My calculations with MACE-MPA-0 in MACE gave the shear modulus, mean nearest-neighbour distance and transverse speed of sound of the 8 crystals that contain barium shown in the table.

\begin{tabular}{lrrr}
\hline
crystal & shear modulus (GPa) & mean nearest-neighbour distance (Å) & transverse speed of sound (km/s) \\
\hline
Ba2SiGe (Amm2) & 16 & 3.009 & 1.839 \\
BaIrGe (P4/nmm) & 17 & 2.798 & 1.485 \\
BaMg2Sb2 (P-3m1) & 23 & 3.026 & 2.299 \\
Ba2ZrHfAg4O8 (P-1) & 27 & 2.149 & 2.094 \\
BaZrSi2 (Amm2) & 27 & 2.756 & 2.445 \\
BaNbSbO6 (P312) & 36 & 2.101 & 2.668 \\
BaSc2ZrO6 (Pmc2\_1) & 65 & 2.158 & 3.531 \\
Ba2AlSbO6 (P4/mmm) & 89 & 2.158 & 3.707 \\
\hline
\end{tabular}

In general I found that a higher shear modulus goes together with a smaller mean nearest-neighbour distance, but not in every case. I noticed at least one case that does not fit. With 89 GPa, the shear modulus of Ba2AlSbO6 is higher than the 36 GPa of BaNbSbO6, but the mean nearest-neighbour distance of Ba2AlSbO6 is larger, at 2.158 Å against 2.101 Å.